**Films with (11-20) faces and their calculated band gap and surface energy**

Calculations with r2SCAN in the unnamed code supply the band gap and surface energy of the 14 films with (11-20) faces shown below.

| crystal | crystal structure | film | band gap (eV) | surface energy (J/m²) |
|---|---|---|---|---|
| NbSi2(11-20) | P6_422 | 6.4 Å | 0.0 | 2.11 |
| ThPd2H2(11-20) | P6/mmm | 6.9 Å | 0.0 | 1.23 |
| WMo2C3(11-20) | P-6m2 | 7.2 Å | 0.0 | 3.70 |
| NiAs(11-20) | NiAs type | 9.1 Å | 0.0 | 1.02 |
| SrPdP(11-20) | P6_3/mmc | 6.1 Å | 0.0 | 1.13 |
| MoSiC2(11-20) | P6_3mc | 7.7 Å | 0.0 | 1.96 |
| Hg3TeS2(11-20) | P3m1 | 8.8 Å | 1.0 | 0.11 |
| NaBiO3(11-20) | R-3 | 11.2 Å | 1.3 | 1.03 |
| GaIn2P3(11-20) | P3m1 | 10.1 Å | 1.4 | 0.71 |
| SrBi2O6(11-20) | P-31m | 5.6 Å | 1.4 | 0.99 |
| Ga4BSb2As3(11-20) | R3m | 4.0 Å | 1.5 | 0.50 |
| CdS(11-20) | wurtzite | 10.3 Å | 2.2 | 0.43 |
| ScInCdO4(11-20) | R3m | 3.4 Å | 2.4 | 0.97 |
| AlBN2(11-20) | P3m1 | 5.7 Å | 2.9 | 0.20 |

Crystals with a higher surface energy tend, on the whole, to have a smaller band gap. Compare ScInCdO4(11-20) and Hg3TeS2(11-20): the surface energy is higher for ScInCdO4(11-20) (0.97 J/m² against 0.11 J/m²), whereas the band gap of ScInCdO4(11-20) is larger (2.4 eV against 1.0 eV). This does not follow the tendency. A similar surface energy, 1.02 J/m² for NiAs(11-20) and 1.03 J/m² for NaBiO3(11-20), is accompanied here by a distinct difference in band gap, 0.0 eV as compared with 1.3 eV. Of the crystals in the table, WMo2C3(11-20) has the highest surface energy, at 3.70 J/m², and Hg3TeS2(11-20) the lowest, at 0.11 J/m².